Calculated mean nearest-neighbour distance, band gap and surface energy: films that contain potassium

For 17 films that contain potassium, we calculated the mean nearest-neighbour distance, band gap and surface energy with PBEsol, using VASP 6.6.1. The results are collected in the table.

```json
[
  {"crystal": "K2S(111)", "crystal structure": "antifluorite", "film": "4.2 Å", "mean nearest-neighbour distance (Å)": 3.18, "band gap (eV)": 2.0, "surface energy (J/m²)": 0.19},
  {"crystal": "KHg2(110)", "crystal structure": "Imma", "film": "10.8 Å", "mean nearest-neighbour distance (Å)": 3.16, "band gap (eV)": 0.0, "surface energy (J/m²)": 0.32},
  {"crystal": "KIO3(11-20)", "crystal structure": "R3m", "film": "12.3 Å", "mean nearest-neighbour distance (Å)": 2.01, "band gap (eV)": 2.7, "surface energy (J/m²)": 0.19},
  {"crystal": "KMgSb(10-10)", "crystal structure": "P6_3mc", "film": "8.3 Å", "mean nearest-neighbour distance (Å)": 2.95, "band gap (eV)": 0.8, "surface energy (J/m²)": 0.35},
  {"crystal": "KAlTe2(101)", "crystal structure": "I4/mcm", "film": "10.7 Å", "mean nearest-neighbour distance (Å)": 2.80, "band gap (eV)": 1.9, "surface energy (J/m²)": 0.37},
  {"crystal": "K2Au3(100)", "crystal structure": "Immm", "film": "7.3 Å", "mean nearest-neighbour distance (Å)": 2.94, "band gap (eV)": 0.0, "surface energy (J/m²)": 0.49},
  {"crystal": "K3Sb(110)", "crystal structure": "Fm-3m", "film": "8.9 Å", "mean nearest-neighbour distance (Å)": 3.47, "band gap (eV)": 0.2, "surface energy (J/m²)": 0.31},
  {"crystal": "K4HgP2(11-20)", "crystal structure": "R-3m", "film": "14.0 Å", "mean nearest-neighbour distance (Å)": 2.84, "band gap (eV)": 0.6, "surface energy (J/m²)": 0.31},
  {"crystal": "K2PdO2(010)", "crystal structure": "Immm", "film": "7.9 Å", "mean nearest-neighbour distance (Å)": 2.22, "band gap (eV)": 0.0, "surface energy (J/m²)": 0.60},
  {"crystal": "KCdSb(100)", "crystal structure": "P4/nmm", "film": "14.4 Å", "mean nearest-neighbour distance (Å)": 3.08, "band gap (eV)": 0.4, "surface energy (J/m²)": 0.36},
  {"crystal": "RbKIBr(110)", "crystal structure": "P4/mmm", "film": "6.9 Å", "mean nearest-neighbour distance (Å)": 3.40, "band gap (eV)": 4.1, "surface energy (J/m²)": 0.10},
  {"crystal": "KMnFeAs2(110)", "crystal structure": "Cmme", "film": "4.9 Å", "mean nearest-neighbour distance (Å)": 2.45, "band gap (eV)": 0.0, "surface energy (J/m²)": 1.04},
  {"crystal": "KSr2AsI2(11-20)", "crystal structure": "P-6m2", "film": "9.0 Å", "mean nearest-neighbour distance (Å)": 3.15, "band gap (eV)": 0.8, "surface energy (J/m²)": 0.40},
  {"crystal": "KF(001)", "crystal structure": "rock salt", "film": "10.6 Å", "mean nearest-neighbour distance (Å)": 2.63, "band gap (eV)": 5.3, "surface energy (J/m²)": 0.19},
  {"crystal": "K3Na2Cl5(100)", "crystal structure": "Immm", "film": "8.3 Å", "mean nearest-neighbour distance (Å)": 2.81, "band gap (eV)": 4.3, "surface energy (J/m²)": 0.29},
  {"crystal": "KClO3(010)", "crystal structure": "P2_1/m", "film": "11.2 Å", "mean nearest-neighbour distance (Å)": 1.74, "band gap (eV)": 5.2, "surface energy (J/m²)": 0.18},
  {"crystal": "KSn2AsBr2(11-20)", "crystal structure": "P-6m2", "film": "8.3 Å", "mean nearest-neighbour distance (Å)": 2.92, "band gap (eV)": 0.5, "surface energy (J/m²)": 0.26}
]
```

As a tendency, a crystal with a higher surface energy has a smaller band gap. KAlTe2(101) and K3Sb(110) go against this tendency. The surface energy is 0.37 J/m² for KAlTe2(101) and 0.31 J/m² for K3Sb(110), so it is higher for KAlTe2(101), but the band gap of KAlTe2(101) is larger: 1.9 eV compared with 0.2 eV. The tendency is broken once more by KSr2AsI2(11-20) and KHg2(110). Although the surface energy of KSr2AsI2(11-20) is higher (0.40 J/m² against 0.32 J/m²), the band gap of KSr2AsI2(11-20) is larger, with 0.8 eV against 0.0 eV.